Exercise: comparing maximum zone-centre phonon frequency without LO shift, minimum optical phonon frequency and formation energy across crystals of space group P3m1 that contain platinum

The following table collects the maximum zone-centre phonon frequency without LO shift, minimum optical phonon frequency and formation energy for 11 crystals of space group P3m1 that contain platinum. Every entry comes from a calculation with PET-OMat-S in UPET 0.3.1.

```
crystal      max. phonon at Γ, no LO shift (cm⁻¹)  min. optical phonon at Γ (cm⁻¹)  formation energy (eV/atom)
Al2GaPt2                                      311                               95                      -0.861
AlPtIr                                        403                               65                      -0.559
Ni5Pt3Si4                                     374                               48                      -0.509
NiPtRuSi6                                     359                               56                      -0.376
Pt2Ir2SiGe                                    351                               85                      -0.318
Co6Pt2SiGe3                                   349                               44                      -0.185
Mn3Cu2PtSb3                                   193                               46                      -0.071
V3Pd3Pt2Ge2                                   270                               42                      -0.041
Fe2NiPt                                       280                              -67                       0.009
Fe2Co7Pt                                      277                               27                       0.051
Mn2Co5Pt3                                     276                               16                       0.089
```

Now compare minimum optical phonon frequency with formation energy. On the whole, the crystals with a higher minimum optical phonon frequency are the ones whose formation energy is lower. An exception appears with Pt2Ir2SiGe and Ni5Pt3Si4. Although Pt2Ir2SiGe has the higher minimum optical phonon frequency (85 cm⁻¹ against 48 cm⁻¹), its formation energy of -0.318 eV/atom is higher than the -0.509 eV/atom of Ni5Pt3Si4. Look at the signs in the phonon table. Any negative entry is how an imaginary frequency is written, and an imaginary frequency tells us the structure is not stable in this form.